Calculated band gaps of crystals that contain selenium

The table lists the band gaps of 10 crystals that contain selenium, calculated with HSE06@PBE in GPAW. The structures entering these calculations are those obtained earlier by relaxation with PBEsol. Mean atomic masses are given by the formula of each crystal and are not calculated results.

| crystal | band gap (eV) | mean atomic mass (u) |
|---|---|---|
| MgSe2O5 (C2/c) | 4.693 | 33 |
| CdSeO3 (Pnma) | 4.590 | 48 |
| Ca4TeSe3 (Cm) | 3.297 | 66 |
| Na4SrSe2I2 (P4/mmm) | 3.090 | 66 |
| Cs2HgSe (Heusler) | 2.434 | 136 |
| MgBeCd2Se4 (Pmm2) | 2.368 | 72 |
| Rb2SeI3Cl3 (R3m) | 2.163 | 82 |
| BaSe2 (I4/mmm) | 1.874 | 98 |
| CaZnCdSe3 (P3m1) | 1.838 | 76 |
| LiSbSe2 (Cm) | 0.151 | 72 |

The band gap ranges from 0.151 eV for LiSbSe2 to 4.693 eV for MgSe2O5. In most cases, where the band gap is larger, the mean atomic mass is lower. Cs2HgSe and LiSbSe2 go against this tendency: Cs2HgSe has the larger band gap of the two (2.434 eV against 0.151 eV), yet its mean atomic mass, 136 u, is higher than that of LiSbSe2, 72 u.